Ionisation energy, minimum direct gap and electron affinity in a set of films that contain oxygen

The table below gives the ionisation energy, minimum direct gap and electron affinity of 9 films that contain oxygen. I calculated all values with HSEsol in the unnamed code. The geometry of each crystal comes from a prior relaxation with PBE.

| crystal | crystal structure | film | ionisation energy (eV) | minimum direct gap (eV) | electron affinity (eV) |
|---|---|---|---|---|---|
| TiO2(110) | C2/m | 10.7 Å | 8.41 | 4.3 | 4.15 |
| TiWO5(100) | Pmn2_1 | 3.8 Å | 8.10 | 4.2 | 3.86 |
| AgReO4(001) | I4_1/a | 8.7 Å | 8.73 | 4.0 | 4.88 |
| HfTiO4(001) | P2/c | 7.7 Å | 7.13 | 3.9 | 3.25 |
| MgTiO3(0001) | R-3 | 18.7 Å | 5.19 | 3.7 | 1.47 |
| LaAgO2(11-20) | P6_3/mmc | 9.6 Å | 4.92 | 3.6 | 1.35 |
| MgZn2O3(11-20) | P3m1 | 9.8 Å | 6.75 | 3.2 | 3.62 |
| ZnAlInO4(11-20) | R3m | 8.2 Å | 7.10 | 3.1 | 3.99 |
| AlInCu2O4(11-20) | P-3m1 | 4.7 Å | 5.31 | 1.5 | 3.84 |

As a tendency, the ionisation energy and the minimum direct gap rise together: the crystals whose ionisation energy is higher are mostly those whose minimum direct gap is larger. Compared with MgTiO3(0001), ZnAlInO4(11-20) has a higher ionisation energy, 7.10 eV against 5.19 eV. Its minimum direct gap, however, is smaller: 3.1 eV for ZnAlInO4(11-20) and 3.7 eV for MgTiO3(0001). The mean minimum direct gap is 4.0 eV for the 4 crystals that contain titanium and 3.1 eV for the others. Of the crystals in the table, TiO2(110) has the largest minimum direct gap (4.3 eV) and AlInCu2O4(11-20) the smallest (1.5 eV).